### Defect formation energy and density of states near the Fermi level of selenium vacancies in crystals that contain sulfur

For 8 selenium vacancies in crystals that contain sulfur, the table gives defect formation energy and density of states near the Fermi level as calculated with r2SCAN+D3(BJ) in GPAW.

```
crystal	crystal structure	defect	defect formation energy (eV)	DOS within 0.4 eV of the Fermi level (states/eV per atom)
Hf3Te3Se2S	P3m1	Se vacancy (site 1 of 2), cell of 35 atoms	4.52	0.28
Hf2TeSe2S	P3m1	Se vacancy (site 1 of 2), cell of 23 atoms	4.27	0.28
TaWSe3S	P3m1	Se vacancy (site 2 of 3), cell of 23 atoms	3.70	0.40
NbW3Se6S2	P3m1	Se vacancy (site 5 of 6), cell of 35 atoms	3.49	0.24
NbMoSe2S2	P3m1	Se vacancy (site 2 of 4), cell of 35 atoms	3.24	0.45
TaMoSe2S2	P-6m2	Se vacancy, cell of 23 atoms	3.20	0.41
HfTiSe2S2	P2/m	Se vacancy, cell of 23 atoms	2.85	0.49
PtSeS	P-3m1	Se vacancy, cell of 23 atoms	2.04	0.23
```

The highest defect formation energy in the table belongs to the Se vacancy in Hf3Te3Se2S, 4.52 eV, the lowest to the Se vacancy in PtSeS, 2.04 eV. No clear link between defect formation energy and density of states near the Fermi level appears in these data. Averaged over the 3 crystals that contain hafnium, the defect formation energy is 3.88 eV, against 3.13 eV for the others. Only neutral defects are considered, and atoms added or removed are exchanged with the pure elements.